**Calculated band gap, formation energy, effective electron mass and density of crystals that contain calcium**

Listed below are 14 crystals that contain calcium together with their band gap, formation energy, effective electron mass and density. Each value is the result of a PBE+D3 calculation performed in CP2K. It is known that PBE+D3 generally yields band gaps below the measured values. It should be borne in mind that these calculations do not show whether every crystal listed can be made. Some are known only as hypothetical structures.

```
crystal         structure  band gap (eV)  formation energy (eV/atom)  electron mass (mₑ)  density (g/cm³)
CaCdCl4              C2/m            3.6                     -1.8662                 0.5              3.1
CaZnSn2O4            I4mm            1.6                     -1.5298                 0.4              4.6
Ca5Te4O            I4/mmm            1.2                     -1.7989                 0.3              4.2
CaMgCd2Cl8           P2/m            3.7                     -1.7049                 0.4              3.1
CaF2             fluorite            7.2                     -3.9596                 0.5              3.1
CaMgCl4              C2/m            4.6                     -2.2009                 0.4              2.3
Ca4Te3Se            P-4m2            2.3                     -1.5037                 0.3              3.5
CaSn2PbO6           I-42m            1.1                     -1.7308                 0.4              7.1
Ba3CaMg2B3O9F3         R3            4.0                     -2.9879                 0.5              4.0
Ca5Se4O            I4/mmm            1.9                     -2.1366                 0.5              3.7
CaLi4Se2I2         P4/mmm            2.5                     -1.4512                 0.6              3.4
Ca4B3SbO10             Cm            2.7                     -2.6642                 0.9              3.4
Ca4SnPbO8            P2/m            1.9                     -2.3133                 0.4              5.3
CsRbCaZnBr6         F-43m            2.5                     -1.8772                 0.3              4.0
```

The largest band gap in the table belongs to CaF2 (7.2 eV), the smallest to CaSn2PbO6 (1.1 eV). As a rule, the crystals whose density is higher are those whose band gap is smaller. The tendency is not without exceptions. Not every pair follows the trend, however. Ba3CaMg2B3O9F3 has a higher density than CaLi4Se2I2, with 4.0 g/cm³ compared with 3.4 g/cm³, but its band gap of 4.0 eV is larger than the 2.5 eV of CaLi4Se2I2. The tendency likewise fails for Ca4SnPbO8 relative to Ca5Te4O. With values of 5.3 g/cm³ and 4.2 g/cm³, the density of Ca4SnPbO8 is higher, whereas its band gap (1.9 eV) is larger than that of Ca5Te4O (1.2 eV). The 3 crystals that contain tin have a mean band gap of 1.5 eV, compared with 3.3 eV for the remaining ones.